### Crystals of space group P-3m1 that contain sulfur: density and band gap

The table lists the density and band gap of 16 crystals of space group P-3m1 that contain sulfur, as calculated with LDA in SIESTA.

```
crystal      density (g/cm³)  band gap (eV)
Ga2SeS2                  4.4           0.00
Sr3SeS2                  4.2           2.11
Bi2SbS3                  7.5           0.00
Mg2Al2Te2S3              3.6           2.12
NbSeS                    5.7           0.00
In2SeS                   5.2           0.46
Ti3TaS8                  4.6           0.00
Ba3CaRu2S9               4.7           0.00
ZrSn2S6                  4.5           0.57
BS                       2.6           1.88
Sb3Se2S                  6.3           0.00
P3Se2S                   4.4           0.00
Al2SeS2                  3.1           0.20
ReMoS4                   6.9           0.00
Zr2HfS6                  5.7           0.00
In2SeS2                  4.8           0.00
```

A larger band gap is in general accompanied by a lower density. An exception is formed by In2SeS and Ga2SeS2: In2SeS has the larger band gap (0.46 eV against 0.00 eV), yet its density is higher (5.2 g/cm³ against 4.4 g/cm³). A steady rise of the density is found along the series Al2SeS2 3.1 g/cm³, Ga2SeS2 4.4 g/cm³, In2SeS2 4.8 g/cm³, where only one element changes down a group. Values of density extend from 2.6 g/cm³, calculated for BS, up to 7.5 g/cm³, calculated for Bi2SbS3.